This table holds 9 crystals that contain palladium. The elastic constant C13, volume per atom, elastic constant C33 and transverse speed of sound shown for each were calculated with EAM in LAMMPS.

```
crystal	structure	C13 (GPa)	volume per atom (Å³)	C33 (GPa)	transverse speed of sound (km/s)
AlPd7	I4/mmm	150.8	14.9	203	2.0
FePdPt2	P4/mmm	230.0	13.9	331	2.1
Co4AgPd3	R-3m	129.4	13.5	303	2.4
Fe4Pd3	R-3m	95.0	13.2	248	2.3
NiPd	P4/nmm	142.5	13.0	187	2.2
FeNi4Pd2Pt	P4mm	158.3	12.3	199	2.2
FeCo2Pd	P-6m2	103.9	12.3	261	2.3
Co3Ni2Pd	P3m1	112.1	11.8	308	2.6
Co2Ni3Pd	P3m1	106.7	11.8	299	2.6
```

Among the 4 crystals that contain nickel, the volume per atom averages 12.2 Å³. The remaining crystals average 13.6 Å³. I see a tendency for transverse speed of sound and volume per atom to move in opposite directions, with some exceptions. There are exceptions, such as Co4AgPd3 and FeNi4Pd2Pt: Co4AgPd3 has the higher transverse speed of sound (2.4 km/s against 2.2 km/s), yet its volume per atom is larger (13.5 Å³ against 12.3 Å³).